Crystals of two elements: elastic constant C13, band gap, shear modulus and volume per atom

The elastic constant C13, band gap, shear modulus and volume per atom of 8 crystals of two elements are given in the table. All of them were obtained from calculations with rev-vdW-DF2 in VASP.

```
crystal          C13 (GPa)  band gap (eV)  shear modulus (GPa)  volume per atom (Å³)
SnSe (P6_3mc)        14.45          0.000                 15.4                 29.11
CaCl2 (R-3m)         13.05          5.099                 10.6                 27.30
WTe2 (P6_3/mmc)      11.71          0.789                 33.2                 25.47
WSe2 (P6_3/mmc)      11.50          0.940                 37.8                 20.61
SiS2 (P4_2/nmc)      11.04          1.543                 21.1                 20.76
WS2 (P6_3/mmc)       10.81          0.966                 43.6                 17.98
HO (P4_12_12)         9.57          4.045                 17.1                  7.51
GaSe (P6_3/mmc)       9.15          0.708                 18.0                 25.02
```

As a rough guide, the crystals whose volume per atom is larger are mostly also the ones whose elastic constant C13 is higher. The tendency does not hold for GaSe and WSe2. Although GaSe has a larger volume per atom (25.02 Å³ against 20.61 Å³), its elastic constant C13 (9.15 GPa) is lower than that of WSe2 (11.50 GPa). The elastic constant C13 ranges from 9.15 GPa for GaSe up to 14.45 GPa for SnSe.